### Results for crystals that contain tantalum: densities of states near the Fermi level

We consider 10 crystals that contain tantalum. Their densities of states near the Fermi level were computed in GPAW at the LDA level and are listed below. Before these calculations, all structures were relaxed with PBE+D3(BJ). The mean atomic mass depends only on the formula. It is therefore not an outcome of the calculations.

| crystal | structure | DOS within 0.2 eV of the Fermi level (states/eV per atom) | mean atomic mass (u) |
|---|---|---|---|
| TaTeS | P-6m2 | 1.11 | 113.54 |
| ScTaBi2Cl2 | P2/m | 0.53 | 119.13 |
| TaNbSe2S2 | C2/m | 0.52 | 82.65 |
| ScTaSb2Cl2 | P2/m | 0.51 | 90.05 |
| TiTaSe2S2 | P-6m2 | 0.51 | 75.15 |
| TaS2 | CdI2 type | 0.47 | 81.69 |
| TaSnTe4 | P2/m | 0.44 | 135.01 |
| ScTaAs2Cl2 | P2/m | 0.42 | 74.44 |
| ScTaP2Cl2 | P2/m | 0.34 | 59.79 |
| TaNbH2Se6 | R3 | 0.30 | 74.97 |

Of all entries, TaTeS has the highest density of states near the Fermi level (1.11 states/eV per atom). At the other end stands TaNbH2Se6, with 0.30 states/eV per atom. On the whole, the mean atomic mass is higher where the density of states near the Fermi level is higher. This is a tendency, not a law.

Compare TaNbSe2S2 and TaSnTe4. The density of states near the Fermi level of TaNbSe2S2 is higher, at 0.52 states/eV per atom against 0.44 states/eV per atom. Yet its mean atomic mass is lower: 82.65 u against 135.01 u. On average, the density of states near the Fermi level is 0.65 states/eV per atom for the 4 crystals that contain sulfur, and 0.42 states/eV per atom for the rest. Going down the group in the series ScTaP2Cl2 0.34 states/eV per atom, ScTaAs2Cl2 0.42 states/eV per atom, ScTaSb2Cl2 0.51 states/eV per atom, ScTaBi2Cl2 0.53 states/eV per atom, the density of states near the Fermi level rises steadily. The crystals ScTaBi2Cl2 and TaNbSe2S2 have almost equal density of states near the Fermi level (0.53 states/eV per atom and 0.52 states/eV per atom). Yet their mean atomic mass is clearly different (119.13 u and 82.65 u).